## Calculated volume per atom, shear modulus and elastic constant C12 for crystals that contain vanadium

Using UPET 0.3.1 with PET-OMat-S, the volume per atom, shear modulus and elastic constant C12 were calculated for 13 crystals that contain vanadium, and the results are collected in the table below.

```json
[
  {"crystal": "LaVN2", "structure": "P4/mmm", "volume per atom (Å³)": 14.23, "shear modulus (GPa)": 71, "C12 (GPa)": 101.86},
  {"crystal": "V2CuAuTe4", "structure": "P-6m2", "volume per atom (Å³)": 27.81, "shear modulus (GPa)": 7, "C12 (GPa)": 32.43},
  {"crystal": "Ta3VCrC5", "structure": "R3m", "volume per atom (Å³)": 10.32, "shear modulus (GPa)": 169, "C12 (GPa)": 170.45},
  {"crystal": "VRu4Ge", "structure": "P-6", "volume per atom (Å³)": 14.54, "shear modulus (GPa)": 64, "C12 (GPa)": 169.97},
  {"crystal": "HfVN2", "structure": "R3m", "volume per atom (Å³)": 12.89, "shear modulus (GPa)": 74, "C12 (GPa)": 130.89},
  {"crystal": "Ta3NbV2N6", "structure": "P-6", "volume per atom (Å³)": 10.91, "shear modulus (GPa)": 153, "C12 (GPa)": 226.81},
  {"crystal": "VMnSbAs", "structure": "P3m1", "volume per atom (Å³)": 18.10, "shear modulus (GPa)": 37, "C12 (GPa)": 39.08},
  {"crystal": "VC", "structure": "rock salt", "volume per atom (Å³)": 9.01, "shear modulus (GPa)": 215, "C12 (GPa)": 113.94},
  {"crystal": "V2FePd", "structure": "P4/mmm", "volume per atom (Å³)": 13.00, "shear modulus (GPa)": 64, "C12 (GPa)": 113.03},
  {"crystal": "VCu8", "structure": "I4/mmm", "volume per atom (Å³)": 12.16, "shear modulus (GPa)": 43, "C12 (GPa)": 72.98},
  {"crystal": "VGaSiC", "structure": "P3m1", "volume per atom (Å³)": 15.07, "shear modulus (GPa)": 19, "C12 (GPa)": 88.57},
  {"crystal": "V3Al3P8", "structure": "R3", "volume per atom (Å³)": 22.10, "shear modulus (GPa)": 12, "C12 (GPa)": 47.93},
  {"crystal": "VAg8", "structure": "I4/mmm", "volume per atom (Å³)": 17.68, "shear modulus (GPa)": 23, "C12 (GPa)": 55.90}
]
```

When the crystals are compared, those with a higher elastic constant C12 usually also show a higher shear modulus, though there may be exceptions. VRu4Ge and VC go against this tendency. VRu4Ge has the higher elastic constant C12 of the two (169.97 GPa against 113.94 GPa), but its shear modulus (64 GPa) is lower than that of VC (215 GPa). Ta3VCrC5 and VRu4Ge have nearly the same elastic constant C12 (170.45 GPa and 169.97 GPa), but their shear modulus is clearly different, 169 GPa for Ta3VCrC5 and 64 GPa for VRu4Ge. For the crystals that contain nitrogen, 3 in total, the mean elastic constant C12 is 153.19 GPa. For the rest it is 90.43 GPa. The elastic constant C12 ranges from 32.43 GPa for V2CuAuTe4 up to 226.81 GPa for Ta3NbV2N6.